## Maximum atomic spin moment, formation energy and band gap for a set of crystals that contain fluorine

The table lists 7 crystals that contain fluorine with their maximum atomic spin moment, formation energy and band gap. We calculate all values with PBEsol in GPAW 26.7.0. PBEsol tends to give band gaps that are smaller than measured ones. These results say nothing about whether each crystal can be made. Some of the crystals exist only on paper.

```
crystal     structure  max. spin moment of an atom (μB)  formation energy (eV/atom)  band gap (eV)
Rb2HgRuF6       Fm-3m                               1.6                      −1.962            0.0
FeNiF4           Cmmm                               3.7                      −1.720            0.0
Rb2MnAgF6       Fm-3m                               3.7                      −2.290            0.0
Mn3NiF8          P2/m                               4.4                      −2.044            0.7
RePbF6           R-3m                               2.3                      −2.109            1.2
CsRbMnHgF6      F-43m                               2.8                      −2.325            1.4
Na2MnF6         Fm-3m                               2.7                      −2.533            2.4
```

The formation energy of FeNiF4 is −1.720 eV/atom. This is the highest value here. The lowest value belongs to Na2MnF6, at −2.533 eV/atom. Crystals with a higher formation energy mostly have a smaller band gap. An exception is Mn3NiF8 against Rb2MnAgF6. Its formation energy is higher (−2.044 eV/atom against −2.290 eV/atom), yet its band gap is larger (0.7 eV against 0.0 eV). Group the crystals. Those that contain manganese (4 of them) average −2.298 eV/atom in formation energy. The remaining ones average −1.930 eV/atom.